# Crystals of space group Cmmm: calculated mean nearest-neighbour distance and Debye temperature

Using UPET at the PET-OMat-S level, we have calculated the mean nearest-neighbour distance and Debye temperature of 15 crystals of space group Cmmm. The results are collected in the table below.

| crystal | mean nearest-neighbour distance (Å) | elastic Debye temperature (K) |
|---|---|---|
| In2CoAu | 2.76 | 216.10 |
| Al4SbAs2P | 2.61 | 335.04 |
| VW3 | 2.68 | 349.77 |
| NiRu3Si8 | 2.41 | 397.90 |
| Co2WMo | 2.63 | 419.52 |
| HfTi2N | 2.12 | 424.55 |
| AlMo | 2.70 | 447.10 |
| TaAl6W | 2.71 | 452.72 |
| MnFe2Co | 2.44 | 457.16 |
| FeCoNi2 | 2.47 | 467.65 |
| Al6Co2NiRu3 | 2.54 | 533.07 |
| Cr5Fe | 2.45 | 545.03 |
| W2MoO9 | 1.92 | 588.72 |
| TaV4FeO12 | 1.94 | 649.75 |
| YAl3N4 | 2.09 | 820.43 |

Of the crystals considered, YAl3N4 has the highest Debye temperature, at 820.43 K, whereas In2CoAu has the lowest, at 216.10 K. A larger mean nearest-neighbour distance is, for the most part, accompanied by a lower Debye temperature. Al6Co2NiRu3 and HfTi2N run counter to this tendency. The mean nearest-neighbour distance of Al6Co2NiRu3 (2.54 Å) exceeds that of HfTi2N (2.12 Å), whereas the Debye temperature of Al6Co2NiRu3 (533.07 K) is higher than that of HfTi2N (424.55 K). A second counter-example is provided by TaAl6W and Al4SbAs2P, where TaAl6W has the larger mean nearest-neighbour distance (2.71 Å and 2.61 Å, respectively) but its Debye temperature is higher (452.72 K and 335.04 K, respectively). Comparing HfTi2N with YAl3N4, the mean nearest-neighbour distance is almost unchanged (2.12 Å and 2.09 Å), yet the Debye temperature separates them clearly, with 424.55 K and 820.43 K.